**Films with (11-20) faces: calculated surface energy and mean nearest-neighbour distance**

For 15 films with (11-20) faces, the surface energy and mean nearest-neighbour distance were calculated with PET-MAD-S 1.6 using UPET, and the results are collected in the table below.

\begin{tabular}{lrrrr}
\hline
crystal & crystal structure & film & surface energy (J/m²) & mean nearest-neighbour distance (Å) \\
\hline
Ti2CN(11-20) & R-3m & 4.5 Å & 3.77 & 2.081 \\
ZrNbC2(11-20) & R-3m & 4.9 Å & 3.52 & 2.202 \\
TiWN(11-20) & P3m1 & 4.5 Å & 2.98 & 1.998 \\
Ti(11-20) & P6/mmm & 6.9 Å & 2.37 & 2.634 \\
Y2PdPtBi2(11-20) & R3m & 7.0 Å & 1.15 & 2.812 \\
Si2GeSnC2(11-20) & P3m1 & 5.2 Å & 1.12 & 1.946 \\
LuMg(11-20) & WC type & 4.9 Å & 1.00 & 3.187 \\
SnGeSiC(11-20) & R3m & 3.8 Å & 0.97 & 1.997 \\
BaAlSi(11-20) & P-6m2 & 8.6 Å & 0.89 & 2.801 \\
Ag2F(11-20) & CdI2 type & 7.6 Å & 0.76 & 2.423 \\
VGe2Sb(11-20) & R3m & 3.6 Å & 0.75 & 2.445 \\
AlIn4As5(11-20) & R3m & 8.5 Å & 0.59 & 2.564 \\
MgZn4S5(11-20) & R3m & 7.6 Å & 0.55 & 2.286 \\
GaIn2As3(11-20) & P3m1 & 4.2 Å & 0.47 & 2.502 \\
InBAs2(11-20) & R3m & 5.7 Å & 0.29 & 2.140 \\
\hline
\end{tabular}

The largest mean nearest-neighbour distance in the table belongs to LuMg(11-20), at 3.187 Å, and the smallest to Si2GeSnC2(11-20), at 1.946 Å. There is no obvious connection between the surface energy and the mean nearest-neighbour distance of these crystals.